**Films that contain copper compared by work function and density of states near the Fermi level**

Here we have 11 films that contain copper, and for each one the work function and density of states near the Fermi level were calculated with PBEsol, using SIESTA 5.4.2. The starting point is a set of structures relaxed with PBE, a different method from the one behind these results.

| crystal | crystal structure | film | work function (eV) | DOS within 0.2 eV of the Fermi level (states/eV per atom) |
|---|---|---|---|---|
| CuAu4(10-11) | R-3m | 10.1 Å | 5.105 | 0.3 |
| Al2NiCu(110) | P4/mmm | 4.1 Å | 4.486 | 0.4 |
| ZnCuSn(110) | Fmmm | 9.1 Å | 4.186 | 0.4 |
| Al2CuAg(11-20) | R3m | 8.6 Å | 3.931 | 0.4 |
| Al3Cu(11-20) | R-3m | 4.3 Å | 4.251 | 0.4 |
| Sr2CuO3(100) | Immm | 3.6 Å | 0.672 | 0.4 |
| LaCu2Si2(100) | I4/mmm | 8.3 Å | 3.727 | 0.5 |
| InCuAuSb(11-20) | P3m1 | 8.6 Å | 4.410 | 0.5 |
| TiCu2Mo(100) | Pmn2_1 | 8.8 Å | 4.332 | 0.9 |
| Fe2CoCu(110) | Pmmm | 8.3 Å | 4.822 | 1.1 |
| CoCu(11-20) | WC type | 7.5 Å | 4.173 | 1.1 |

If you run down the column, CuAu4(10-11) has the largest work function at 5.105 eV, and Sr2CuO3(100) has the smallest at 0.672 eV. Knowing the density of states near the Fermi level of a crystal here doesn't tell you much about its work function, since the two aren't related in any obvious way.